This table holds entropy at 298 K, linear thermal expansion coefficient at 300 K and formation energy for 10 crystals of space group Cmmm, each obtained from PET-OMAD-S calculations run in UPET 0.3.1.

```
crystal     entropy at 298 K (J/(K·mol of atoms))  linear thermal expansion at 300 K (×10⁻⁶/K)  formation energy (eV/atom)
TaNbAl6                                      24.3                                         13.2                     -0.3659
SrCaCu4Si4                                   29.0                                         12.5                     -0.4271
ScAlGa2N4                                    17.4                                         10.5                     -0.9253
NbAl                                         26.3                                          8.1                     -0.2654
AlMo                                         25.6                                          7.9                     -0.1242
TiNbMo2                                      30.5                                          6.8                     -0.0743
TiMo3                                        28.8                                          6.1                     -0.0592
NbMo3                                        29.4                                          5.3                     -0.0370
NbWMo2                                       30.5                                          5.2                     -0.0373
TaW3                                         34.6                                          5.1                     -0.0337
```

TaW3 has the highest entropy at 298 K in the table, 34.6 J/(K·mol of atoms), and ScAlGa2N4 the lowest, 17.4 J/(K·mol of atoms). Where the formation energy is higher, the entropy at 298 K is usually higher too. Compare AlMo with SrCaCu4Si4: formation energy -0.1242 eV/atom and -0.4271 eV/atom, entropy at 298 K 25.6 J/(K·mol of atoms) and 29.0 J/(K·mol of atoms). Here the higher formation energy comes with the lower entropy at 298 K. For the remaining entries the mean entropy at 298 K is 30.5 J/(K·mol of atoms), against 23.4 J/(K·mol of atoms) for the 4 that contain aluminium.